This table covers 9 films that contain platinum. For each, it gives the mean nearest-neighbour distance and surface energy. We calculated them with PBEsol in SIESTA 5.4.2.

```
crystal       crystal structure    film  mean nearest-neighbour distance (Å)  surface energy (J/m²)
BaPt(11-20)           NiAs type   5.0 Å                                2.849                  0.796
Pd2Pt(001)               I4/mmm  11.9 Å                                2.728                  2.007
Pd3Pt2(110)                Immm   9.1 Å                                2.709                  1.891
PdPtSi(100)               I-4m2   4.0 Å                                2.419                  1.688
PtSi(010)                  Pnma   7.2 Å                                2.385                  1.853
Pt2SiSn(100)             Pmn2_1   7.2 Å                                2.448                  1.526
PtO(101)               P4_2/mmc  10.7 Å                                2.005                  1.119
YPt(001)                   Pnma  11.0 Å                                2.801                  1.724
In2Pt(111)         antifluorite  11.2 Å                                2.751                  0.978
```

The surface energy is highest for Pd2Pt(001), at 2.007 J/m². It is lowest for BaPt(11-20), at 0.796 J/m². We find no clear link between the surface energy and the mean nearest-neighbour distance here. Among these crystals, 3 contain palladium. Their mean surface energy is 1.862 J/m². For the rest it is 1.333 J/m².